**Computed net spin moment per atom and degree of spin polarisation near the Fermi level across crystals of three elements**

The table below lists the net spin moment per atom and degree of spin polarisation near the Fermi level of 15 crystals of three elements, all calculated with r2SCAN in VASP. The structures used here were relaxed beforehand with PBE.

| crystal | structure | net moment per atom (μB) | degree of spin polarisation (%) |
|---|---|---|---|
| FeCO3 | R-3c | 0.800 | 100.0 |
| VCo2Si | Heusler | 0.750 | 99.9 |
| VCoN2 | R-3m | 0.498 | 94.8 |
| MgOsO3 | R-3 | 0.198 | 81.4 |
| InCo4Ge | P-6m2 | 1.002 | 72.2 |
| FeCoPd2 | I-4m2 | 1.419 | 68.3 |
| NdGaGe | P-6m2 | 1.167 | 63.4 |
| Fe4Co3Pt | Cmmm | 2.290 | 63.2 |
| MnFe2Pd3 | P2/m | 1.899 | 51.2 |
| Fe2SiGe | P2_1 | 0.674 | 49.5 |
| AlFeNi2 | P4/mmm | 0.974 | 49.3 |
| Mn2HgPb | P4/mmm | 2.146 | 44.5 |
| PdRu4Si | P-6m2 | 0.526 | 24.6 |
| CrMoC2 | R-3m | 0.474 | 23.5 |
| Co2SiGe | Pmn2_1 | 0.257 | 4.0 |

The degree of spin polarisation near the Fermi level spans from 4.0 % for Co2SiGe up to 100.0 % for FeCO3. We see no clear connection between net spin moment per atom and degree of spin polarisation near the Fermi level across these crystals.